Here are 11 point defects in crystals that contain silicon. The gap between filled and empty levels and maximum atomic spin moment in each row come from HSE06 calculations run in VASP. The crystal structures were relaxed beforehand with r2SCAN, a different method from the one used here.

```
crystal     crystal structure                                      defect  gap between filled and empty levels (eV)  max. spin moment of an atom (μB)
MgSiN2                 Pna2_1                   V-doped, cell of 32 atoms                                     2.834                               1.0
Y2Si2O7                  C2/m                                      25% Ga                                     1.115                               0.6
SiGe2Sn3N8                 Pm                                     6.25% S                                     0.393                               0.2
Si11Ge3                    Cm  Ge vacancy (site 3 of 3), cell of 55 atoms                                     0.399                               0.0
Si2SnN4                    Pm                  Sb-doped, cell of 28 atoms                                     1.300                               0.3
MgSiO3                    R-3                  In-doped, cell of 40 atoms                                     0.000                               0.1
Si2Ge3SnN8                 Pm                  In-doped, cell of 28 atoms                                     0.055                               0.4
HfSiO4               I4_1/amd                   C-doped, cell of 36 atoms                                     2.805                               0.8
Ge2SiN4                 I-42d                  In-doped, cell of 28 atoms                                     0.000                               0.2
Mg2SiSnO6                  R3                  Al-doped, cell of 40 atoms                                     0.000                               0.1
SiCO4                    P2_1                  Ga-doped, cell of 24 atoms                                     1.760                               0.6
```

Crystals with a larger gap between filled and empty levels mostly have a larger maximum atomic spin moment too. The Ge vacancy in Si11Ge3 and In-doped Ge2SiN4 go against this. The Ge vacancy in Si11Ge3 has the larger gap between filled and empty levels, 0.399 eV to 0.000 eV, while its maximum atomic spin moment of 0.0 μB is smaller than the 0.2 μB of In-doped Ge2SiN4.

The maximum atomic spin moment ranges from 0.0 μB for the Ge vacancy in Si11Ge3 up to 1.0 μB for V-doped MgSiN2. Of the crystals here, 4 contain germanium. The maximum atomic spin moment averages 0.2 μB among them and 0.5 μB among the rest.